Table of formation energy and maximum zone-centre phonon frequency without LO shift for crystals of space group P-42_1m

The following table covers 7 crystals of space group P-42_1m. The formation energy and maximum zone-centre phonon frequency without LO shift given there were calculated in UPET with PET-OMat-S. The mean atomic mass follows from the formula alone and was not calculated.

<table>
<tr><th>crystal</th><th>formation energy (eV/atom)</th><th>max. phonon at Γ, no LO shift (cm⁻¹)</th><th>mean atomic mass (u)</th></tr>
<tr><td>AgInTe2</td><td>-0.16</td><td>133.11</td><td>119</td></tr>
<tr><td>NaPb5</td><td>0.04</td><td>157.71</td><td>176</td></tr>
<tr><td>Ag3Se2</td><td>-0.05</td><td>167.00</td><td>96</td></tr>
<tr><td>Au3Se2</td><td>0.12</td><td>168.46</td><td>150</td></tr>
<tr><td>NaGe5</td><td>0.03</td><td>268.87</td><td>64</td></tr>
<tr><td>AlAgTe2</td><td>-0.19</td><td>279.40</td><td>98</td></tr>
<tr><td>NaSi5</td><td>0.16</td><td>506.07</td><td>27</td></tr>
</table>

The highest maximum zone-centre phonon frequency without LO shift belongs to NaSi5 (506.07 cm⁻¹), and the lowest maximum zone-centre phonon frequency without LO shift to AgInTe2 (133.11 cm⁻¹). There is a general tendency for the maximum zone-centre phonon frequency without LO shift to be lower where the mean atomic mass is higher. For NaPb5 and AgInTe2 the tendency is reversed. The mean atomic mass is 176 u for NaPb5 and 119 u for AgInTe2, while the maximum zone-centre phonon frequency without LO shift is 157.71 cm⁻¹ and 133.11 cm⁻¹, so that the maximum zone-centre phonon frequency without LO shift of NaPb5 is higher despite its higher mean atomic mass. Of the crystals in the table, 3 contain sodium. Their mean maximum zone-centre phonon frequency without LO shift is 310.88 cm⁻¹, while that of the others is 186.99 cm⁻¹.